Listed below are 7 crystals of space group I-43m that contain selenium with their density and lattice parameter a. The values were calculated in VASP at the PBE level. The mean atomic mass was obtained from the formula of each crystal, not from the calculations.

| crystal | density (g/cm³) | a (Å) | mean atomic mass (u) |
|---|---|---|---|
| CdSe | 4 | 8.467 | 95.69 |
| WSe4 | 5 | 6.982 | 99.94 |
| Zr3PdSe4 | 8 | 6.720 | 87.00 |
| ZnBe3Se4 | 5 | 6.473 | 51.04 |
| AsSe4 | 5 | 6.421 | 78.16 |
| Mg4Se | 2 | 6.414 | 35.24 |
| SiSe4 | 5 | 6.317 | 68.79 |

Crystals with a higher mean atomic mass mostly had a larger lattice parameter a as well. One counterexample was WSe4, whose mean atomic mass of 99.94 u was higher than that of CdSe, at 95.69 u. Its lattice parameter a, 6.982 Å, was nevertheless smaller than the 8.467 Å found for CdSe. The lattice parameter a ranged from 6.317 Å for SiSe4 to 8.467 Å for CdSe. PBE usually gives volumes slightly larger than measured, and so densities slightly too low.